**Results for crystals that contain potassium: refractive index, birefringence and band gap**

Calculations with PBEsol in Quantum ESPRESSO provide the refractive index, birefringence and band gap of 9 crystals that contain potassium, which are set out in the table below. Structural relaxation had been performed earlier with PBE, and the resulting crystal structures were used as they were. It should be kept in mind that the mean atomic mass is determined by the formula and is not an outcome of the calculations. Band gaps calculated with PBEsol are usually smaller than the measured ones.

| crystal | mean atomic mass (u) | long-wavelength refractive index | birefringence, extraordinary less ordinary index | band gap (eV) |
|---|---|---|---|---|
| KNbO3 (R3m) | 36 | 2.28 | -0.12 | 2.4 |
| KIO3 (R3m) | 43 | 1.88 | -0.13 | 2.5 |
| RbKHgO2 (I4mm) | 71 | 1.75 | 0.23 | 2.0 |
| KBrO3 (R3m) | 33 | 1.66 | -0.14 | 3.8 |
| KAgSnF6 (F-43m) | 42 | 1.54 | 0.00 | 1.6 |
| KClO3 (R3m) | 25 | 1.52 | -0.12 | 5.2 |
| KCl (rock salt) | 37 | 1.52 | 0.00 | 4.9 |
| K2CO3 (P6_3/mmc) | 23 | 1.51 | -0.14 | 3.2 |
| KAgSiF6 (F-43m) | 32 | 1.43 | 0.00 | 3.2 |

The mean atomic mass and the refractive index broadly move together in this set, so that crystals with a higher mean atomic mass mostly show a higher refractive index as well. The comparison between RbKHgO2 and KNbO3 does not fit this picture. The mean atomic mass of RbKHgO2 is 71 u, higher than the 36 u of KNbO3, but the refractive index of RbKHgO2 is lower, at 1.75 compared with 2.28. Another case runs against the trend. Although the mean atomic mass of KCl is higher than that of KBrO3 (37 u versus 33 u), the refractive index of KCl is lower, at 1.52 compared with 1.66.